Below are 8 crystals of space group Cmc2_1 with their Poisson's ratio, mean nearest-neighbour distance and shear modulus. Each value was computed in MACE at the MACE-MPA-0 level.

```
crystal    Poisson's ratio  mean nearest-neighbour distance (Å)  shear modulus (GPa)
AlGa2N3               0.24                               1.9232               103.23
Mg3Ge2O7              0.27                               1.9378                91.38
Li2PbO3               0.29                               1.9987                29.21
WMo2N3                0.28                               2.1658               218.86
ZrHf3Si4              0.23                               2.5661               104.12
Zn2CdTe3              0.32                               2.7187                17.84
Sr2YInSe5             0.26                               2.8022                20.11
LaTaTe4               0.32                               2.8263                15.41
```

In most cases, where the shear modulus is higher, the Poisson's ratio is lower. The trend fails for WMo2N3 against AlGa2N3. Shear modulus: 218.86 GPa and 103.23 GPa. Poisson's ratio: 0.28 and 0.24. The Poisson's ratio of WMo2N3 is higher despite the higher shear modulus.